The table below lists the formation energy and lattice parameter a of 8 crystals of space group P4mm that contain ruthenium, all calculated with PBE in SIESTA 5.4.2.

| crystal | formation energy (eV/atom) | a (Å) |
|---|---|---|
| TaAlCoRu | -0.4919 | 3.10 |
| TiTaAlRu | -0.3232 | 2.97 |
| NbAlCoRu | -0.4206 | 3.10 |
| TiAlPtRu | -0.8733 | 3.17 |
| Al2CuRu | -0.5137 | 3.05 |
| Al3CoNiRu | -0.6435 | 2.96 |
| Al2NiRu | -0.6906 | 3.00 |
| TiAlIrRu | -0.9160 | 3.08 |

In this table the formation energy and the lattice parameter a show no clear relation to each other. The lattice parameter a ranges from 2.96 Å for Al3CoNiRu up to 3.17 Å for TiAlPtRu. One caution: a calculation of this kind does not show that a crystal can be made. Some of the ones here exist only on paper.